The minimum direct gap, surface energy, mean nearest-neighbour distance and electron affinity of 7 films that contain oxygen were computed with PBE. GPAW was used for all runs, and the table shows the results.

```
crystal,crystal structure,film,minimum direct gap (eV),surface energy (J/m²),mean nearest-neighbour distance (Å),electron affinity (eV)
ZnP2O6(001),C2/c,7.1 Å,2.0,0.961,1.58,4.902
SrMoGeO6(11-20),P312,5.2 Å,2.5,0.416,1.84,4.946
ZnO(10-10),wurtzite,5.7 Å,1.3,0.784,1.90,4.533
CaTa2O6(100),P4_2/mnm,4.9 Å,3.4,0.734,1.92,4.311
HfO2(100),Pca2_1,5.3 Å,4.1,1.188,2.01,3.157
ZrO2(100),Pca2_1,8.0 Å,3.7,1.078,2.01,3.434
ZrHf3O8(010),Cmmm,10.4 Å,2.8,1.114,2.04,4.187
```

The minimum direct gap ranges from 1.3 eV for ZnO(10-10) to 4.1 eV for HfO2(100). The electron affinity and the minimum direct gap tend to move in opposite directions. A larger electron affinity usually comes with a smaller minimum direct gap. SrMoGeO6(11-20) and ZnO(10-10) go against this. SrMoGeO6(11-20) has a larger electron affinity (4.946 eV against 4.533 eV), yet its minimum direct gap is larger (2.5 eV against 1.3 eV).